In the table that follows, each of 7 crystals of three elements is listed with its effective electron mass and basal-plane lattice thermal conductivity at 300 K, as calculated in the unnamed code with r2SCAN.

| crystal | structure | electron mass (mₑ) | basal-plane lattice thermal conductivity at 300 K (W/(m K)) |
|---|---|---|---|
| CdSiAs2 | I-42d | 0.1 | 8.2 |
| ZnCdSe2 | P3m1 | 0.1 | 5.0 |
| Ge2SnN4 | R3m | 0.2 | 21.6 |
| ScGa5N6 | P3m1 | 0.2 | 110.4 |
| Al7As6P | R3m | 0.3 | 69.3 |
| Si3Ge3N8 | R-3m | 0.3 | 48.7 |
| HfSnS4 | I-4 | 0.6 | 1.0 |

Sorting the crystals by effective electron mass leaves the basal-plane lattice thermal conductivity at 300 K scattered, so within this table the two are not clearly related. The basal-plane lattice thermal conductivity at 300 K ranges from 1.0 W/(m K) for HfSnS4 up to 110.4 W/(m K) for ScGa5N6.